For 14 films with (100) faces that contain ruthenium, the work function, mean nearest-neighbour distance and surface energy were calculated with PBEsol, using GPAW, and the results are collected in the table.

```
crystal          crystal structure    film  work function (eV)  mean nearest-neighbour distance (Å)  surface energy (J/m²)
LaRu2Si2(100)               I4/mmm   6.3 Å                 4.1                                2.523                    2.2
Al4CuRu(100)                  I422  11.9 Å                 4.2                                2.496                    1.8
CeRu2Si2(100)               I4/mmm   6.2 Å                 4.2                                2.500                    2.3
NiRuGe2(100)                  P2_1   9.4 Å                 4.5                                2.411                    1.7
Ru2SiGe(100)                  P2_1   9.5 Å                 4.7                                2.435                    2.1
CoRuSi2(100)                  P2_1   4.6 Å                 4.7                                2.317                    2.8
NbRuO4(100)                   Cmmm   9.7 Å                 4.8                                1.936                    1.2
Al3NiRu2(100)                 Cmmm   4.1 Å                 4.8                                2.514                    2.5
Ir2RuSi6(100)               I4/mmm   5.9 Å                 4.8                                2.402                    1.4
NiPd2RuGe2(100)             P4/nmm   3.6 Å                 4.8                                2.448                    1.6
AlCuRu2(100)                Pmn2_1   4.3 Å                 4.8                                2.488                    1.8
RuB2(100)                     Pmmn   7.1 Å                 5.0                                1.881                    2.9
CoNiCuRu(100)                I-4m2   7.1 Å                 5.1                                2.413                    2.7
RuWO4(100)                    Cmmm  10.1 Å                 5.6                                1.915                    1.7
```

In the surface energy column, the top value is found for RuB2(100) and the bottom value for NbRuO4(100), 2.9 J/m² and 1.2 J/m² respectively. For this set of crystals, knowing the surface energy says little about the mean nearest-neighbour distance.